**Minimum direct gaps of crystals that contain phosphorus**

Here we list minimum direct gaps for 11 crystals that contain phosphorus. The calculations used HSE06@PBE and were run in GPAW 26.7.0. The structures used here come from an earlier relaxation with PBEsol. The mean atomic mass is given by the formula of each crystal. It is not a result of the calculations.

```
crystal      structure  mean atomic mass (u)  minimum direct gap (eV)
AlTlAsP           Pmm2                  84.3                      0.8
Al2In4As3P3       Pmm2                  69.2                      1.4
Ga5InAs3P3          Cm                  65.1                      1.5
BaNaP            P-62m                  63.8                      1.6
AlGa3P4          P-43m                  45.0                      2.3
MgGeP2          Pna2_1                  39.7                      2.4
Al2GaInP4           Cm                  45.3                      2.5
AlGa2P3           Imm2                  43.2                      2.7
Ba3P6N8O6          P-3                  35.0                      6.1
BaLi2MgP2O8      P-3m1                  26.1                      6.8
LaPO4         I4_1/amd                  39.0                      7.9
```

As a rule of thumb, a higher mean atomic mass comes with a smaller minimum direct gap in this table. Some crystals do not follow it. Compare Al2GaInP4 and AlGa3P4. Al2GaInP4 has the higher mean atomic mass, 45.3 u against 45.0 u. But its minimum direct gap is larger, 2.5 eV against 2.3 eV. The largest minimum direct gap belongs to LaPO4 (7.9 eV). The smallest minimum direct gap belongs to AlTlAsP (0.8 eV).